**Young's modulus and Debye temperature for crystals of space group P-3m1 that contain gold**

The values in the table are not measured but calculated: Young's modulus and Debye temperature for 12 crystals of space group P-3m1 that contain gold, obtained with PET-OMAD-S in UPET. Keep in mind that the mean atomic mass needs no calculation of this kind, since the formula alone fixes it.

```
crystal     Young's modulus (GPa)  mean atomic mass (u)  elastic Debye temperature (K)
Sc3Au2Pt                      113                   121                         249.36
Sc3Au2Rh                      113                   105                         265.30
Mg2AlGaAu4                    105                   117                         243.77
InAuPd2                        98                   131                         216.94
Sc3AuRh2                       96                    90                         261.26
Y3CuAu2                        87                   121                         225.31
Y3Cu2Au                        86                    98                         247.75
CuAuSn2                        76                   124                         204.23
InAu2Sn                        63                   157                         166.80
BaGa2Au3                       57                   145                         165.53
KAu3Se2                        18                   131                         101.19
RbAu3Se2                       17                   139                          96.63
```

As a rule, the Debye temperature and the Young's modulus rise together here, although the rule need not hold for every pair. Check Y3Cu2Au and InAuPd2 for yourself. Y3Cu2Au has the higher Debye temperature (247.75 K, against 216.94 K for InAuPd2), yet its Young's modulus (86 GPa) is lower than that of InAuPd2 (98 GPa).

We see the same departure from the trend for Sc3AuRh2 and Mg2AlGaAu4. Although Sc3AuRh2 has a higher Debye temperature than Mg2AlGaAu4 (261.26 K versus 243.77 K), its Young's modulus (96 GPa) is lower than that of Mg2AlGaAu4 (105 GPa). Averaged over the 3 crystals that contain scandium, the Debye temperature is 258.64 K, against 185.35 K for the remaining crystals. In this set, no crystal has a Debye temperature above that of Sc3Au2Rh (265.30 K), and none has one below that of RbAu3Se2 (96.63 K).